# Effective electron mass and mean nearest-neighbour distance for crystals that contain tin

This page collects calculated effective electron mass and mean nearest-neighbour distance for 12 crystals that contain tin. The calculations used PBE+D3(BJ) as implemented in VASP.

| crystal | structure | electron mass (mₑ) | mean nearest-neighbour distance (Å) |
|---|---|---|---|
| HfSn2S6 | R-3 | 0.485 | 2.570 |
| ZrSn3S8 | P2/m | 0.547 | 2.568 |
| ZrHfSn2S8 | P3m1 | 0.634 | 2.563 |
| HfSnS4 | P3m1 | 0.566 | 2.557 |
| CdSnO2 | P4mm | 0.364 | 2.221 |
| SnC | zinc blende | 0.071 | 2.192 |
| SnO | Cmc2_1 | 0.270 | 2.168 |
| Mg2CdSn3O6 | P4mm | 0.752 | 2.134 |
| CaZnSn2O4 | I4mm | 0.363 | 2.091 |
| ZnSnO2 | Imma | 0.239 | 2.076 |
| ZnSnO2 | Pmm2 | 0.637 | 2.073 |
| MgZnSn2O4 | I4mm | 0.530 | 2.063 |

Mg2CdSn3O6 has the largest effective electron mass, at 0.752 mₑ. SnC has the smallest, at 0.071 mₑ. No clear trend connects the mean nearest-neighbour distance with the effective electron mass here. Close in mean nearest-neighbour distance (2.091 Å against 2.073 Å), CaZnSn2O4 and ZnSnO2 (Pmm2) still differ clearly in effective electron mass (0.363 mₑ against 0.637 mₑ).